### Indium-doped crystals: calculated maximum gap near the Fermi level, change in volume per atom and distance to the site's neighbours

This table collects calculated maximum gap near the Fermi level, change in volume per atom and distance to the site's neighbours for 6 indium-doped crystals, obtained with PBEsol in the unnamed plane-wave code.

| crystal | crystal structure | defect | max. gap near the Fermi level (eV) | change in volume (%) | mean distance to neighbours (Å) |
|---|---|---|---|---|---|
| SiGe3Sn2N8 | Cm | In-doped, cell of 28 atoms | 0.650 | 2.80 | 2.1708 |
| MgZnO2 | P3m1 | In-doped, cell of 36 atoms | 1.316 | 2.44 | 2.0919 |
| NiSnF6 | R-3 | In-doped, cell of 32 atoms | 1.079 | −0.17 | 2.0821 |
| BeAg2SiS4 | I-4 | In-doped, cell of 40 atoms | 1.933 | 2.05 | 2.4411 |
| LiGe2N3 | Cmc2_1 | In-doped, cell of 36 atoms | 2.477 | 2.42 | 2.0916 |
| GaP | R-3m | In-doped, cell of 52 atoms | 0.673 | 0.95 | 2.5303 |

In this set, the change in volume per atom does not follow the maximum gap near the Fermi level in any clear way. The change in volume per atom ranges from −0.17 % for In-doped NiSnF6 to 2.80 % for In-doped SiGe3Sn2N8.